This table holds calculated values of the band gap, surface energy and ionisation energy for 6 films that contain magnesium. All calculations used LDA and were run in VASP 6.6.1.

| crystal | crystal structure | film | band gap (eV) | surface energy (J/m²) | ionisation energy (eV) |
|---|---|---|---|---|---|
| Mg4SiGe(101) | P4/mmm | 10.9 Å | 0.40 | 0.690 | 3.479 |
| MgHgS2(11-20) | R3m | 8.1 Å | 1.68 | 0.511 | 6.249 |
| MgSnO3(0001) | R-3 | 18.6 Å | 3.01 | 1.168 | 6.303 |
| MgSnN2(11-20) | R3m | 6.7 Å | 0.38 | 1.596 | 5.299 |
| MgS(10-10) | P6_3mc | 6.9 Å | 3.00 | 0.707 | 6.393 |
| MgSiO3(11-20) | R-3 | 4.7 Å | 3.86 | 1.659 | 6.956 |

The ionisation energy and the band gap broadly follow each other in this table: where one is higher, the other is mostly larger. Against the tendency, the band gap of MgSnN2(11-20) is smaller than that of Mg4SiGe(101) (0.38 eV against 0.40 eV), even though MgSnN2(11-20) has the higher ionisation energy (5.299 eV against 3.479 eV). The ionisation energy ranges from 3.479 eV for Mg4SiGe(101) to 6.956 eV for MgSiO3(11-20).